# Calculated outward shift of the neighbours, maximum shift of a host atom and defect formation energy for point defects in crystals that contain molybdenum

The outward shift of the neighbours, maximum shift of a host atom and defect formation energy given here for 8 point defects in crystals that contain molybdenum are results of PET-MAD-S 1.6 calculations carried out with UPET 0.3.1.

```json
[
  {"crystal": "W3MoSi7Ge", "crystal structure": "I4mm", "defect": "Ge-on-W antisite (next to 2 Ge and 8 Si), cell of 24 atoms", "mean outward shift of neighbours (Å)": 0.1, "max. shift of a host atom (Å)": 0.1, "defect formation energy (eV)": 4.82},
  {"crystal": "Mo5As4", "crystal structure": "I4/m", "defect": "As vacancy, cell of 26 atoms", "mean outward shift of neighbours (Å)": 0.0, "max. shift of a host atom (Å)": 0.1, "defect formation energy (eV)": 2.19},
  {"crystal": "MoO3", "crystal structure": "Pnna", "defect": "O vacancy (next to 2 Mo), cell of 31 atoms", "mean outward shift of neighbours (Å)": 0.2, "max. shift of a host atom (Å)": 0.2, "defect formation energy (eV)": 1.08},
  {"crystal": "Al10WMo", "crystal structure": "P312", "defect": "Al vacancy (site 4 of 5), cell of 35 atoms", "mean outward shift of neighbours (Å)": 0.0, "max. shift of a host atom (Å)": 0.1, "defect formation energy (eV)": 1.65},
  {"crystal": "MoS3", "crystal structure": "Imma", "defect": "Mo-on-S antisite (3-fold site), cell of 32 atoms", "mean outward shift of neighbours (Å)": -0.2, "max. shift of a host atom (Å)": 0.8, "defect formation energy (eV)": 0.61},
  {"crystal": "NiMoP2", "crystal structure": "P6_3/mmc", "defect": "P-on-Mo antisite, cell of 32 atoms", "mean outward shift of neighbours (Å)": 0.0, "max. shift of a host atom (Å)": 0.1, "defect formation energy (eV)": 3.52},
  {"crystal": "Rh3Mo", "crystal structure": "P6_3/mmc", "defect": "Rh vacancy, cell of 23 atoms", "mean outward shift of neighbours (Å)": 0.0, "max. shift of a host atom (Å)": 0.1, "defect formation energy (eV)": 2.08},
  {"crystal": "Nb3MoCN2", "crystal structure": "I4mm", "defect": "N-on-C antisite, cell of 35 atoms", "mean outward shift of neighbours (Å)": 0.1, "max. shift of a host atom (Å)": 0.3, "defect formation energy (eV)": -1.26}
]
```

A defect formation energy of 4.82 eV is calculated for the Ge-on-W antisite in W3MoSi7Ge, the highest value in the table. The lowest, -1.26 eV, belongs to the N-on-C antisite in Nb3MoCN2. Where the defect formation energy is higher, the maximum shift of a host atom is usually smaller. The Mo-on-S antisite in MoS3 does not follow this tendency. Compared with the N-on-C antisite in Nb3MoCN2, it has the higher defect formation energy (0.61 eV against -1.26 eV), but the larger maximum shift of a host atom (0.8 Å against 0.3 Å). All defects are taken as neutral. Their energies are given for atoms exchanged with the pure elements.